## Table of maximum gap near the Fermi level and substitution energy for aluminium-doped crystals

Each row gives one of 9 aluminium-doped crystals, with the maximum gap near the Fermi level and substitution energy calculated with r2SCAN in VASP.

| crystal | crystal structure | defect | max. gap near the Fermi level (eV) | substitution energy (eV) |
|---|---|---|---|---|
| GaInO3 | P6_3/mmc | Al-doped, cell of 40 atoms | 2.3 | −2.876 |
| InCd2AgS4 | I-42m | Al-doped, cell of 40 atoms | 1.2 | −1.334 |
| Ga2S3 | Cc | Al-doped, cell of 40 atoms | 2.4 | −1.079 |
| Mg5Zn2O7 | C2/m | Al-doped, cell of 42 atoms | 3.7 | −0.809 |
| Ga2Te5 | I4/m | Al-doped, cell of 56 atoms | 1.3 | −0.344 |
| AgBC4N4 | P-43m | Al-doped, cell of 40 atoms | 4.3 | −0.119 |
| BaSn3S4 | Pm | Al-doped, cell of 32 atoms | 0.4 | −0.017 |
| CdZnS2 | P-4m2 | Al-doped, cell of 32 atoms | 2.0 | 0.351 |
| ZnSiN2 | I-42d | Al-doped, cell of 32 atoms | 3.6 | 0.496 |

The substitution energy and the maximum gap near the Fermi level vary here without a clear connection. The maximum gap near the Fermi level ranges from 0.4 eV for Al-doped BaSn3S4 to 4.3 eV for Al-doped AgBC4N4.